Computed minimum direct gap and volume per atom for crystals that contain oxygen

Each of the 10 crystals that contain oxygen below appears with its minimum direct gap and volume per atom. The values come from calculations with PBE in CP2K 2026.2.

| crystal | structure | minimum direct gap (eV) | volume per atom (Å³) |
|---|---|---|---|
| NaCo2AgO4 | C2/m | 0.52 | 10.3 |
| WMoTeO9 | Amm2 | 0.78 | 14.3 |
| TaSbO5 | Amm2 | 1.26 | 14.4 |
| GaBiO3 | I4/mcm | 1.31 | 12.2 |
| GaInO3 | R32 | 1.45 | 11.8 |
| HfTiO4 | P2_1/c | 2.08 | 11.6 |
| Zr7N4O8 | P-1 | 2.90 | 12.5 |
| La3NbO7 | Cmmm | 2.99 | 15.7 |
| KTaO3 | Amm2 | 3.10 | 12.9 |
| LuScO3 | P3m1 | 3.90 | 12.2 |

NaCo2AgO4 has the smallest minimum direct gap of the set and LuScO3 the largest, with 0.52 eV and 3.90 eV. Knowing the minimum direct gap of a crystal here tells little about its volume per atom.

PBE usually gives volumes slightly larger than measured, and so densities slightly too low.